### Calculated formation energy and volume per atom of crystals that contain tungsten

For 10 crystals that contain tungsten, the formation energy and volume per atom were calculated with PBEsol using VASP. The results are collected in the following table. The mean atomic mass is not a product of the calculations. It is fixed by the chemical formula.

```json
[
  {"crystal": "HfAl2WN4", "structure": "P3m1", "formation energy (eV/atom)": -0.94, "mean atomic mass (u)": 59, "volume per atom (Å³)": 9.79},
  {"crystal": "TiTaWC3", "structure": "P3m1", "formation energy (eV/atom)": -0.53, "mean atomic mass (u)": 75, "volume per atom (Å³)": 10.37},
  {"crystal": "CrW3O12", "structure": "P4", "formation energy (eV/atom)": -2.00, "mean atomic mass (u)": 50, "volume per atom (Å³)": 13.12},
  {"crystal": "VW2MoSi8", "structure": "P-1", "formation energy (eV/atom)": -0.51, "mean atomic mass (u)": 62, "volume per atom (Å³)": 13.15},
  {"crystal": "W2MoTeO12", "structure": "Pmmm", "formation energy (eV/atom)": -1.79, "mean atomic mass (u)": 49, "volume per atom (Å³)": 13.68},
  {"crystal": "NbWMo2Ge8", "structure": "Pmmm", "formation energy (eV/atom)": -0.22, "mean atomic mass (u)": 87, "volume per atom (Å³)": 15.13},
  {"crystal": "Ti3Al11W2", "structure": "P4mm", "formation energy (eV/atom)": -0.29, "mean atomic mass (u)": 51, "volume per atom (Å³)": 15.19},
  {"crystal": "TiWGe", "structure": "P-62m", "formation energy (eV/atom)": -0.31, "mean atomic mass (u)": 101, "volume per atom (Å³)": 15.44},
  {"crystal": "AgW", "structure": "Cmmm", "formation energy (eV/atom)": 0.64, "mean atomic mass (u)": 146, "volume per atom (Å³)": 16.09},
  {"crystal": "Hf2NbWGe8", "structure": "Pmmm", "formation energy (eV/atom)": -0.29, "mean atomic mass (u)": 101, "volume per atom (Å³)": 16.33}
]
```

Of the crystals in the table, Hf2NbWGe8 has the largest volume per atom (16.33 Å³) and HfAl2WN4 the smallest (9.79 Å³). There is a general tendency for the formation energy to be higher in crystals whose volume per atom is larger. The tendency does not hold for CrW3O12 and HfAl2WN4. Although the volume per atom of CrW3O12 is larger (13.12 Å³, compared with 9.79 Å³), its formation energy of -2.00 eV/atom is lower than the -0.94 eV/atom of HfAl2WN4. With values of 13.12 Å³ and 13.15 Å³, CrW3O12 and VW2MoSi8 hardly differ in volume per atom. Their formation energy, however, is -2.00 eV/atom and -0.51 eV/atom respectively. Taking the 3 crystals that contain germanium as a group gives a mean volume per atom of 15.63 Å³, compared with 13.06 Å³ for the rest of the table.

Calculations of this kind do not establish whether all of these crystals can be made, and some of them exist only on paper.